# Effective hole mass and volume per atom of crystals that contain tellurium

Here are calculated effective hole mass and volume per atom for 17 crystals that contain tellurium. The calculations were done with AM05 in SIESTA. Whether these crystals can all be made is outside what the calculations show, and a few of them exist only on paper.

| crystal | hole mass (mₑ) | volume per atom (Å³) |
|---|---|---|
| Na2Te (antifluorite) | 0.7 | 32.437 |
| NaAl2AgTe4 (I-4) | 0.4 | 32.458 |
| Pb5Te4S (I4/mmm) | 0.1 | 32.605 |
| CaIn2Te4 (I-4) | 1.1 | 35.348 |
| MgCd3Te2Se2 (P3m1) | 0.2 | 31.370 |
| CuAg2TeS3Cl (Cm) | 0.9 | 22.947 |
| PbTe (rock salt) | 0.1 | 34.218 |
| CaTe (rock salt) | 0.3 | 31.555 |
| ZnCd3Te3Se (Amm2) | 0.2 | 31.109 |
| SrTe (rock salt) | 0.3 | 36.669 |
| Ag3TeS3Cl (R3m) | 0.9 | 24.831 |
| ZnCdTe2 (P-4m2) | 0.2 | 32.150 |
| Mg3ZnTe2SeS (Pm) | 0.6 | 28.219 |
| BaTe (rock salt) | 0.4 | 42.583 |
| In2TeS2 (I4_1md) | 2.2 | 32.477 |
| Mg3Zn3Te2Se4 (Cm) | 0.4 | 26.531 |
| Rb2TeCl6 (Fm-3m) | 2.3 | 32.283 |

Effective hole mass does not follow volume per atom in any obvious way in these data. Volume per atom ranges from 22.947 Å³ for CuAg2TeS3Cl up to 42.583 Å³ for BaTe. With almost equal volumes per atom, 32.437 Å³ for Na2Te and 32.477 Å³ for In2TeS2, the two still differ clearly in effective hole mass: 0.7 mₑ against 2.2 mₑ. Mean volume per atom: 26.687 Å³ for the 3 crystals that contain chlorine, 32.838 Å³ for all others.